The table lists the minimum direct gap and lattice parameter a of 19 crystals of space group P2 that contain oxygen, as calculated with r2SCAN in VASP. The column of mean atomic mass requires no calculation, as it is determined by the formula.

| crystal | minimum direct gap (eV) | a (Å) | mean atomic mass (u) |
|---|---|---|---|
| ZrSiO4 | 5.25 | 5.7413 | 30.6 |
| LuYTa2O8 | 4.91 | 5.0943 | 62.8 |
| LaScTa2O8 | 4.57 | 5.1088 | 56.1 |
| Hf3SnO8 | 4.51 | 4.8617 | 65.2 |
| ZrHf2GeO8 | 4.42 | 5.5148 | 54.1 |
| YScTaNbO8 | 4.38 | 4.9856 | 44.6 |
| Y2TaNbO8 | 4.27 | 5.1155 | 48.3 |
| LaLuTaNbO8 | 4.18 | 5.1784 | 59.6 |
| La2TaNbO8 | 4.16 | 5.3101 | 56.6 |
| Sc2TaNbO8 | 4.15 | 4.8215 | 41.0 |
| Lu2TaNbO8 | 4.14 | 5.0644 | 62.6 |
| LaYNb2O8 | 4.06 | 5.1975 | 45.1 |
| TaNbAl2O8 | 4.03 | 4.5321 | 38.0 |
| MgCdW2O8 | 3.58 | 4.8586 | 52.7 |
| HfTi2SnO8 | 3.54 | 5.4643 | 43.4 |
| SiGe3O8 | 3.42 | 4.2557 | 31.2 |
| HfTi2GeO8 | 3.20 | 5.3685 | 39.6 |
| ZrHfTiSiO8 | 3.09 | 5.3757 | 39.5 |
| Hf2WGeO8 | 1.17 | 5.6603 | 61.8 |

Among these crystals, the lattice parameter a of ZrSiO4 is the largest, at 5.7413 Å. That of SiGe3O8 is the smallest, at 4.2557 Å. There is no clear tendency linking the minimum direct gap to the lattice parameter a here. The series Sc2TaNbO8 4.8215 Å, Y2TaNbO8 5.1155 Å, La2TaNbO8 5.3101 Å exchanges one element for the next heavier member of its group. At each step, the lattice parameter a becomes larger.